Crystals of space group C2/m: formation energy, density and mean nearest-neighbour distance

The formation energy, density and mean nearest-neighbour distance below were calculated for 18 crystals of space group C2/m with PBE, using the unnamed code. Mean atomic mass is fixed by the formula and is not a result of the calculations.

| crystal | formation energy (eV/atom) | density (g/cm³) | mean nearest-neighbour distance (Å) | mean atomic mass (u) |
|---|---|---|---|---|
| Sc2AlN3 | -1.5694 | 4.178 | 2.15 | 26.5 |
| RbLuAg8Sb4 | -0.1342 | 8.158 | 2.90 | 115.0 |
| HfNb5N6 | -1.1113 | 9.142 | 2.20 | 60.6 |
| NiPtRu2 | 0.0931 | 13.916 | 2.62 | 114.0 |
| GaAlSb2 | 0.0307 | 5.916 | 2.86 | 85.1 |
| Al5GaP6 | -0.3132 | 3.286 | 2.53 | 32.5 |
| LuZrPt4 | -0.9372 | 15.804 | 2.83 | 174.4 |
| CaLi4LaGe4 | -0.5413 | 4.038 | 2.69 | 49.7 |
| Y6AlN7 | -1.4846 | 5.570 | 2.33 | 47.0 |
| Ba2PbBiS6 | -0.8503 | 5.113 | 2.79 | 88.3 |
| Nb3Co8 | -0.0886 | 9.089 | 2.54 | 68.2 |
| Ta3S4 | -0.9421 | 9.093 | 2.48 | 95.9 |
| Zr3CN2 | -1.5009 | 6.973 | 2.30 | 52.3 |
| GaInSb2 | 0.0243 | 6.798 | 2.95 | 107.0 |
| Fe6Co4NiPt | -0.0244 | 9.451 | 2.47 | 68.7 |
| CoCu | 0.1333 | 8.888 | 2.45 | 61.2 |
| Nb2CN | -0.8189 | 7.942 | 2.21 | 53.0 |
| Na7InO4 | -0.9190 | 2.268 | 2.20 | 28.3 |

Where the density is higher, the mean atomic mass is usually higher too. One exception is HfNb5N6 compared with GaInSb2: a higher density (9.142 g/cm³ against 6.798 g/cm³), but a lower mean atomic mass (60.6 u against 107.0 u). Although the atoms of GaInSb2 are heavier, its volume per atom of 26.141 Å³ against 11.006 Å³ for HfNb5N6 more than makes up for it, so GaInSb2 is the less dense of the two. LuZrPt4 has the highest density in the table, 15.804 g/cm³, and Na7InO4 the lowest density, 2.268 g/cm³. Calculations of this kind do not show whether all of these crystals can be made, and some exist only on paper.